Crystals that contain gallium: band gaps

For 8 crystals that contain gallium we calculated the band gaps with r2SCAN+D4 in VASP 6.6.1, and the table collects those values. Before these calculations, the crystal structures had already been relaxed with LDA. The mean atomic mass isn't something we calculated. It follows directly from the formula.

| crystal | structure | band gap (eV) | mean atomic mass (u) |
|---|---|---|---|
| AlGaO3 | C2/m | 4.13 | 29 |
| GaAlN2 | P3m1 | 3.41 | 31 |
| Al2GaInO6 | Cm | 3.43 | 33 |
| Ga4AsN3 | P3m1 | 0.00 | 49 |
| GaInS3 | Cm | 1.52 | 56 |
| GaInAg2Te4 | Ama2 | 0.00 | 114 |
| GaInAg2Te4 | I-4 | 0.76 | 114 |
| GaAuTe2 | P3m1 | 0.00 | 130 |

Take the 3 crystals that contain aluminium. Their mean band gap is 3.66 eV. For the remaining crystals it's 0.46 eV. Now compare band gap with mean atomic mass: crystals with a larger band gap mostly have a lower mean atomic mass. Against the trend, GaInAg2Te4 (I-4) has a larger band gap than Ga4AsN3, 0.76 eV against 0.00 eV, and a mean atomic mass that is higher, 114 u against 49 u.